Below are calculated values for 16 point defects in crystals that contain zinc. The table gives the change in volume per atom and maximum gap near the Fermi level, computed with PBEsol in VASP.

| crystal | crystal structure | defect | change in volume (%) | max. gap near the Fermi level (eV) |
|---|---|---|---|---|
| CaZnF4 | Cmmm | Al-doped, cell of 24 atoms | -2.74 | 4.30 |
| ZnCdSn2O6 | R3 | Al-doped, cell of 40 atoms | -1.97 | 1.31 |
| ZnTe | zinc blende | As-doped, cell of 32 atoms | -1.69 | 1.23 |
| Zn6Te5Se | P3m1 | 6.67% Sb | -0.27 | 0.36 |
| ZnCd5Se6 | R3 | Al-doped, cell of 24 atoms | -0.17 | 0.49 |
| ZnCdTe2 | R3m | Cu-doped, −3% biaxial strain in the (0001) plane, cell of 28 atoms | -0.14 | 0.67 |
| ZnO | rock salt | 6.25% N | -0.10 | 0.68 |
| TiZnCdSe4 | I-4 | Hg-doped, −3% biaxial strain in the (001) plane, cell of 35 atoms | -0.07 | 0.55 |
| CaZn2P2 | C2/m | 8.33% Si, +1.5% biaxial strain in the (11-20) plane | 0.02 | 0.40 |
| Mg3Zn4O7 | Cm | 14.3% N | 0.66 | 1.13 |
| Zn2Sn2AsP3 | C2 | 8.33% S, −1% biaxial strain in the (010) plane | 0.66 | 0.41 |
| ZnS | P6_3mc | 6.25% Au | 0.68 | 1.56 |
| ZnSiN2 | R3m | Ga-doped, cell of 28 atoms | 0.89 | 0.88 |
| Zn2SeS | P3m1 | Al-doped, cell of 36 atoms | 1.07 | 1.53 |
| Mg3Zn2O5 | C2/m | Ag-doped, cell of 30 atoms | 2.12 | 1.36 |
| Cu2ZnSnSe4 | I-42m | Mg-doped, cell of 32 atoms | 2.34 | 0.22 |

No clear link between the change in volume per atom and the maximum gap near the Fermi level appears in these results. Al-doped CaZnF4 has the largest maximum gap near the Fermi level in the table, 4.30 eV. Mg-doped Cu2ZnSnSe4 has the smallest, 0.22 eV.